Calculated values of the band gap and electron affinity are reported for 7 films with (11-20) faces. All calculations were performed with GPAW 26.7.0 at the revPBE level. The geometries used here were obtained from an earlier relaxation with LDA.

```
crystal           crystal structure    film  band gap (eV)  electron affinity (eV)
CdHgSeS(11-20)                 P3m1   6.3 Å           1.67                    3.93
BeGeAs2(11-20)                  R3m   3.8 Å           0.99                    4.14
Si3GeSnC3(11-20)               P3m1   8.3 Å           0.17                    4.06
Al2BiAs(11-20)                  R3m   8.4 Å           0.71                    3.90
LiTaO3(11-20)                   R3c  10.2 Å           3.39                    3.38
AlGaPN(11-20)                  P3m1   8.6 Å           1.36                    3.45
ZnCdSe2(11-20)                  R3m   6.1 Å           1.89                    3.60
```

A broad inverse correlation between band gap and electron affinity is observed, with a larger band gap mostly going together with a smaller electron affinity. One counterexample is found in CdHgSeS(11-20), whose band gap is larger than that of Al2BiAs(11-20) (1.67 eV against 0.71 eV) while its electron affinity is larger (3.93 eV against 3.90 eV). The electron affinities range from 3.38 eV for LiTaO3(11-20) to 4.14 eV for BeGeAs2(11-20).